Table of volume per atom, formation energy and density of states near the Fermi level for crystals that contain tantalum

Table below has 14 crystals that contain tantalum. Columns: volume per atom, formation energy and density of states near the Fermi level. All values calculated with r2SCAN in the unnamed code.

```
crystal,volume per atom (Å³),formation energy (eV/atom),DOS within 0.2 eV of the Fermi level (states/eV per atom)
TaPd (CsCl type),16.54,0.03,1.24
TaPdSi (P-62m),14.98,-0.55,0.76
Ta3P2C (R32),14.44,-0.59,0.63
TaAl2Ni (I4/mmm),14.43,-0.06,0.61
Hf2TaN3 (P-6m2),11.49,-1.41,0.58
TaVGe (P4/nmm),15.15,-0.43,0.56
TiTa3C2 (P3m1),13.62,-0.73,0.53
Ta2SiC (Pmm2),14.43,-0.20,0.52
TiTaCN (P-6m2),10.73,-0.89,0.49
TaPt2Mo (Pmm2),15.63,-0.53,0.44
Ta3IrSi4 (Pm),15.10,-0.33,0.34
HfTaWC3 (Imm2),11.21,-0.58,0.32
HfTaN2 (P4/nmm),11.12,-1.43,0.31
Ba2TiTaO6 (P4/mmm),13.34,-3.32,0.22
```

The volume per atom of TaPd is the largest here, 16.54 Å³. That of TiTaCN is the smallest, 10.73 Å³. Crystals with a higher formation energy mostly have a larger volume per atom too. Not without exceptions. TaAl2Ni is an exception with respect to TaPt2Mo. Its formation energy is higher (−0.06 eV/atom against −0.53 eV/atom), but its volume per atom is smaller (14.43 Å³ against 15.63 Å³). Of these crystals, 3 contain nitrogen. Their volumes per atom average 11.11 Å³, against 14.44 Å³ for the others.